## Minimum direct gaps of crystals of three elements

The minimum direct gaps shown here for 13 crystals of three elements are calculated values. VASP was used, with optB88-vdW as the method. The calculations were done on structures that had previously been relaxed with PBE. The mean atomic mass is not a calculated result but follows from the formula.

```
crystal,mean atomic mass (u),minimum direct gap (eV)
TaBiO4 (Cmmm),75.65,1.85
Rb2PtS2 (Immm),86.03,1.77
Ga2CdTe4 (I-4),108.89,0.95
TiWO5 (Pmn2_1),44.53,1.77
Sc5InN6 (C2/m),35.30,1.28
ZnCd2S3 (I-4m2),64.40,1.13
LiGaO2 (I4_1/amd),27.17,3.48
Ti2GeO6 (C222),29.37,3.62
SiGeO4 (I4_1md),27.45,2.77
InBO3 (R-3c),34.73,3.06
Hf3Si3N8 (P-6),52.27,2.29
ScInO3 (R3c),41.55,2.71
ZnGeN2 (Pna2_1),41.51,1.65
```

Minimum direct gap and mean atomic mass tend to run in opposite directions: where the minimum direct gap is larger, the mean atomic mass is mostly lower. An exception is found for TaBiO4 and Sc5InN6: the minimum direct gap of TaBiO4 is larger (1.85 eV against 1.28 eV), yet its mean atomic mass is higher (75.65 u against 35.30 u). The largest minimum direct gap in the table is found for Ti2GeO6 (3.62 eV), the smallest for Ga2CdTe4 (0.95 eV). Averaged over the 7 crystals that contain oxygen, the minimum direct gap is 2.75 eV. For the remaining crystals, the average is 1.51 eV.